Calculated minimum optical phonon frequency, shear modulus and bulk modulus of crystals of space group P4/mmm that contain rhodium

In the table I have put together the minimum optical phonon frequency, shear modulus and bulk modulus of 11 crystals of space group P4/mmm that contain rhodium. I calculated every value myself in MACE at the MACE-MPA-0 level.

```
crystal	min. optical phonon at Γ (cm⁻¹)	shear modulus (GPa)	bulk modulus (GPa)
CaRhSO2	-287	34.75	84
Al4CoPtRh2	57	73.17	199
TaAl2Rh	68	59.93	184
NbAl5Rh4	74	91.58	189
GaRh5P	81	80.63	221
Fe2PdRh	96	66.10	162
Co2RhMo	110	134.45	245
TaCo2Rh	112	132.89	266
Co2RhRu	115	124.14	232
Co2RhW	115	159.37	279
Fe4Co3Rh	143	98.49	212
```

Of all the crystals in the table, Fe4Co3Rh has the highest minimum optical phonon frequency (143 cm⁻¹) and CaRhSO2 the lowest (-287 cm⁻¹). There is a rough trend in the table. The crystals with a higher shear modulus usually also have a higher minimum optical phonon frequency.

I noticed at least one case that does not fit. With 134.45 GPa, the shear modulus of Co2RhMo is higher than the 98.49 GPa of Fe4Co3Rh, but the minimum optical phonon frequency of Co2RhMo is lower, at 110 cm⁻¹ against 143 cm⁻¹. I split the table into the 6 crystals that contain cobalt and the rest. The first group has a mean minimum optical phonon frequency of 109 cm⁻¹, the second one of 6 cm⁻¹. Some frequencies in the table are negative. These are imaginary frequencies, and they show that the structure is not stable as it is.